Calculated mean nearest-neighbour distance, formation energy, density of states near the Fermi level and density for crystals that contain cobalt

Below, the mean nearest-neighbour distance, formation energy, density of states near the Fermi level and density are listed for 11 crystals that contain cobalt. These values were obtained from calculations with PBEsol in VASP 6.6.1.

| crystal | structure | mean nearest-neighbour distance (Å) | formation energy (eV/atom) | DOS within 0.2 eV of the Fermi level (states/eV per atom) | density (g/cm³) |
|---|---|---|---|---|---|
| CoPdSiGe | Pmn2_1 | 2.34 | -0.46 | 0.3 | 8.12 |
| Sr2FeCoO6 | P4/mmm | 2.04 | -1.98 | 0.4 | 5.92 |
| Al4CoIr | Cmmm | 2.48 | -0.54 | 0.4 | 6.29 |
| V2CoPtSi4 | Pm | 2.38 | -0.48 | 0.5 | 7.45 |
| TiCoCu2 | Pmmm | 2.36 | -0.04 | 0.6 | 8.15 |
| CrCo2Ge | Heusler | 2.45 | -0.14 | 0.6 | 8.89 |
| MnFe2CoGe2 | P3m1 | 2.41 | -0.21 | 0.6 | 9.08 |
| CoCuPtRu | P4mm | 2.55 | 0.07 | 0.9 | 13.87 |
| MnFeCo3Pd3 | P4mm | 2.51 | 0.01 | 1.0 | 10.08 |
| TiCo | R-3m | 2.48 | -0.10 | 1.0 | 6.84 |
| TaCo4Mo | F-43m | 2.46 | -0.13 | 1.7 | 11.95 |

- The highest formation energy in the table is found for CoCuPtRu (0.07 eV/atom), and the lowest for Sr2FeCoO6 (-1.98 eV/atom).
- A tendency can be seen for the density of states near the Fermi level to be higher where the formation energy is higher.
- An exception is seen with CoCuPtRu and TaCo4Mo: CoCuPtRu has the higher formation energy (0.07 eV/atom against -0.13 eV/atom), yet its density of states near the Fermi level (0.9 states/eV per atom) is lower than that of TaCo4Mo (1.7 states/eV per atom).
- Averaged over the 3 crystals that contain iron, the formation energy comes to -0.73 eV/atom. The other crystals give a mean of -0.23 eV/atom.